We collect here the effective hole mass and minimum direct gap of 10 crystals that contain oxygen. Each value was computed with PBE using VASP. The atomic positions and cell shapes had been optimised with PBEsol in advance.

```
crystal      structure  hole mass (mₑ)  minimum direct gap (eV)
HfSnO4            Cmmm            1.71                     2.39
Pb2O3           P2_1/c            2.47                     1.23
Ti2SiGeN4O2         P1            1.81                     2.57
MgV2O6            C2/m            3.50                     2.74
Rh2O3             R-3c            2.26                     0.87
HfTiSiSnO8       I-4m2            1.46                     2.80
NbInO4            Cmmm            1.98                     2.06
Mg5Zn2O7          C2/m            1.59                     3.42
YTaO4            P-4m2            1.34                     2.86
RbLiTa2O6          R32            1.92                     2.40
```

Across the table, the effective hole mass is largest for MgV2O6 and smallest for YTaO4. The two values are 3.50 mₑ and 1.34 mₑ. Where the minimum direct gap is larger, the effective hole mass is usually smaller. A counterexample is found in MgV2O6 and HfSnO4. With 2.74 eV against 2.39 eV, MgV2O6 has the larger minimum direct gap. With 3.50 mₑ against 1.71 mₑ, its effective hole mass is still larger than that of HfSnO4.